**Table of calculated formation energy and volume per atom for crystals of space group C2/m that contain tin**

The table lists the calculated formation energy and volume per atom of 20 crystals of space group C2/m that contain tin. All values were obtained with PBE in the unnamed plane-wave code.

```
crystal    formation energy (eV/atom)  volume per atom (Å³)
Ge3Sn                            0.04                  26.9
Cu3AuSn4                        -0.07                  20.5
Ge2Sn                            0.03                  27.9
Cu3Au5Sn8                       -0.13                  22.1
Ti5SnC6                         -0.39                  10.7
Ge4Sn                            0.03                  26.2
K2MgSnF6                        -2.78                  16.2
Si2Sn                            0.11                  25.0
HfSnO4                          -2.50                  14.3
AuPd3Sn4                        -0.42                  21.3
ZnSnO2                          -1.03                  13.9
Ge2SnS3                         -0.27                  21.9
MgSnO3                          -2.00                  12.3
Ge3SnC4                          0.60                  13.7
Ti5SnN6                         -1.17                  10.2
Ti5SnAs6                        -0.64                  18.7
TiZn2SnO6                       -1.92                  12.6
InAuSn                          -0.12                  24.8
Ti5SnP6                         -0.86                  16.6
Ge2SnSe3                        -0.28                  24.4
```

Where the volume per atom is larger, the formation energy is mostly higher too. One deviation from the trend is found when Ge2SnSe3 is compared with Ge3SnC4: with a larger volume per atom (24.4 Å³ against 13.7 Å³), Ge2SnSe3 nevertheless has a formation energy that is lower (-0.28 eV/atom against 0.60 eV/atom). Averaged over the 4 crystals that contain oxygen, the formation energy is -1.86 eV/atom. For the other crystals, the average is -0.39 eV/atom. Descending the group in the series Ti5SnN6 -1.17 eV/atom, Ti5SnP6 -0.86 eV/atom, Ti5SnAs6 -0.64 eV/atom leads to a higher formation energy at every step.